We calculated the degree of spin polarisation near the Fermi level and net spin moment per atom of 8 crystals of four elements with r2SCAN+rVV10. The calculations were run in VASP 6.6.1, and the results are collected in the table below. The crystal structures were relaxed beforehand with PBE, a different method from the one used for the values here. The mean atomic mass needs no calculation of this kind, since it is fixed by the formula of each crystal.

```
crystal,structure,degree of spin polarisation (%),mean atomic mass (u),net moment per atom (μB)
LaTiBi2O6,P3m1,93.81,70.07,0.1
Ba2TaRuO6,Fm-3m,99.87,65.27,0.1
Rb2TiAgF6,Fm-3m,99.90,44.07,0.1
Cs2TiAgF6,Fm-3m,99.92,53.55,0.1
CaTiBePb2,P4/nmm,14.77,102.27,0.4
TiCrCN,R3m,48.98,31.47,0.6
MnCu2SnS4,I-42m,18.07,53.62,0.6
Fe2NiPtB2,Fmm2,47.76,64.51,0.9
```

Among these crystals the degree of spin polarisation near the Fermi level is highest for Cs2TiAgF6 and lowest for CaTiBePb2, with values of 99.92 % and 14.77 %. As a rule, crystals with a larger net spin moment per atom have a lower degree of spin polarisation near the Fermi level, though the tendency is not strict. One exception is Fe2NiPtB2. Its net spin moment per atom is larger than that of CaTiBePb2 (0.9 μB against 0.4 μB), yet its degree of spin polarisation near the Fermi level is higher (47.76 % against 14.77 %).